Entries: 9 crystals of space group P1 that contain sulfur. Columns: lattice parameter b, density and mean nearest-neighbour distance, as calculated with PET-OMAD-S in UPET 0.3.1. The mean atomic mass follows directly from the formula and is not a calculated value.

| crystal | b (Å) | density (g/cm³) | mean nearest-neighbour distance (Å) | mean atomic mass (u) |
|---|---|---|---|---|
| Zn3Hg3Se2S4 | 6.964 | 6.499 | 2.394 | 90.34 |
| Cu2HgPbSeS3 | 6.908 | 6.590 | 2.351 | 88.75 |
| CuAg3Ge2S6 | 6.703 | 4.873 | 2.289 | 60.40 |
| GaAg2BSeS3 | 5.651 | 5.170 | 2.135 | 58.93 |
| Mg4Te2SeS | 8.222 | 3.381 | 2.570 | 57.93 |
| ZnGa2CdCu2S6 | 6.571 | 4.545 | 2.292 | 53.06 |
| Cu3AgGe2S6 | 6.488 | 4.686 | 2.254 | 53.01 |
| AlGaIn2S6 | 6.690 | 3.623 | 2.280 | 51.87 |
| BeAg2SiS4 | 6.260 | 4.248 | 2.188 | 47.63 |

Of all entries, Mg4Te2SeS has the largest lattice parameter b at 8.222 Å, while GaAg2BSeS3 has the smallest at 5.651 Å. Where the lattice parameter b is larger, the mean nearest-neighbour distance is larger in most cases.

The comparison between CuAg3Ge2S6 and ZnGa2CdCu2S6 breaks the pattern. The lattice parameter b is 6.703 Å for CuAg3Ge2S6 and 6.571 Å for ZnGa2CdCu2S6, but the mean nearest-neighbour distance of CuAg3Ge2S6, 2.289 Å, is smaller than the 2.292 Å found for ZnGa2CdCu2S6. The mean lattice parameter b is 6.276 Å among the 4 crystals that contain silver and 7.071 Å among the rest.